I calculated the formation energy, transverse speed of sound, volume per atom and bulk modulus of 8 crystals of three elements with PET-MAD-S 1.6, using UPET, and collected the results in the table below.

| crystal | structure | formation energy (eV/atom) | transverse speed of sound (km/s) | volume per atom (Å³) | bulk modulus (GPa) |
|---|---|---|---|---|---|
| Cs2SiS4 | C2/m | −1.196 | 1.62 | 32.16 | 15 |
| Ga5P4N | Imm2 | −0.439 | 3.62 | 18.17 | 91 |
| Rb2ClF | P4/mmm | −2.466 | 2.00 | 30.47 | 20 |
| SiSn2N4 | P2_1/m | −0.212 | 2.99 | 14.45 | 158 |
| Ag3Au3Sn2 | Pmn2_1 | 0.015 | 1.11 | 19.18 | 84 |
| HfTa2C3 | Immm | −0.878 | 3.24 | 11.48 | 246 |
| AlMo6Ge | Pm-3 | −0.208 | 3.67 | 15.13 | 188 |
| Ba2SeS3 | P1 | −1.696 | 1.80 | 30.77 | 34 |

On the whole, a higher bulk modulus goes with a higher transverse speed of sound in this table. This does not hold for Ag3Au3Sn2 and Rb2ClF: Ag3Au3Sn2 has the higher bulk modulus of the two, 84 GPa against 20 GPa, and still the lower transverse speed of sound, 1.11 km/s against 2.00 km/s. The transverse speed of sound ranges from 1.11 km/s for Ag3Au3Sn2 up to 3.67 km/s for AlMo6Ge.